## Crystals that contain copper compared by formation energy, volume per atom, density and density of states near the Fermi level

For 9 crystals that contain copper we calculated the formation energy, volume per atom, density and density of states near the Fermi level with vdW-DF-C09, using SIESTA. The results are collected in the table below.

| crystal | formation energy (eV/atom) | volume per atom (Å³) | density (g/cm³) | DOS within 0.2 eV of the Fermi level (states/eV per atom) |
|---|---|---|---|---|
| CuO (wurtzite) | -0.5340 | 11.1 | 6.0 | 1.092 |
| LaCu5 (P6/mmm) | -0.1262 | 15.1 | 8.3 | 0.667 |
| InCuPb2 (P4/mmm) | 0.2779 | 24.3 | 10.1 | 0.404 |
| Cu2GeSnO4 (P4mm) | -0.9798 | 13.3 | 6.0 | 0.353 |
| Al2CuPt (P-6m2) | -0.4123 | 14.4 | 9.0 | 0.342 |
| In2CuAg4Au (Pmm2) | -0.0413 | 17.5 | 10.9 | 0.305 |
| InCuAg2 (P4/mmm) | 0.0471 | 16.8 | 9.7 | 0.289 |
| Cu3Au3Sn2 (Pmm2) | 0.0019 | 16.6 | 12.7 | 0.274 |
| In2Cu3Ag (Amm2) | 0.0878 | 15.8 | 9.3 | 0.248 |

Sorting by density and by volume per atom gives broadly similar orders, since crystals with a higher density tend to have a larger volume per atom. A counterexample: Cu3Au3Sn2 (density 12.7 g/cm³, volume per atom 16.6 Å³) and InCuPb2 (density 10.1 g/cm³, volume per atom 24.3 Å³). The density of Cu3Au3Sn2 is higher, yet its volume per atom is smaller. Dividing the mean atomic mass (in u) by the volume per atom (in Å³) and multiplying by 1.6605 gives the density in g/cm³.